## On the mean nearest-neighbour distance and surface energy of films with (0001) faces

The 12 films with (0001) faces in the following table are characterised by their mean nearest-neighbour distance and surface energy, each value being the result of a calculation with LDA in SIESTA.

| crystal | crystal structure | film | mean nearest-neighbour distance (Å) | surface energy (J/m²) |
|---|---|---|---|---|
| Sb(0001) | R-3m | 7.4 Å | 2.92 | 0.368 |
| Na3Bi(0001) | P6_3/mmc | 4.8 Å | 3.03 | 0.370 |
| Na3P(0001) | P6_3/mmc | 8.8 Å | 2.84 | 0.439 |
| Cd(0001) | hcp | 7.9 Å | 2.95 | 0.641 |
| Mg(0001) | hcp | 12.8 Å | 3.13 | 0.684 |
| Li5In4(0001) | P-3m1 | 8.8 Å | 2.82 | 0.803 |
| In3Ni2(0001) | P-3m1 | 15.8 Å | 2.60 | 1.459 |
| Rh2O3(0001) | R-3c | 9.3 Å | 1.95 | 1.942 |
| Cu(0001) | hcp | 8.3 Å | 2.48 | 2.178 |
| Rh(0001) | hcp | 19.5 Å | 2.64 | 2.713 |
| Si3N4(0001) | P6_3/m | 5.9 Å | 1.66 | 3.165 |
| RhRu2(0001) | CdI2 type | 13.2 Å | 2.61 | 3.549 |

A tendency can be seen between the two properties, in that a larger mean nearest-neighbour distance usually comes with a lower surface energy. The tendency does not hold everywhere. Compared with Sb(0001), Mg(0001) has the larger mean nearest-neighbour distance (3.13 Å against 2.92 Å) but a surface energy that is higher, 0.684 J/m² against 0.368 J/m². The mean nearest-neighbour distances range from 1.66 Å for Si3N4(0001) up to 3.13 Å for Mg(0001). In3Ni2(0001), with a mean nearest-neighbour distance of 2.60 Å, and RhRu2(0001), with 2.61 Å, are hardly to be told apart by this measure, but their surface energies, 1.459 J/m² and 3.549 J/m², are clearly different.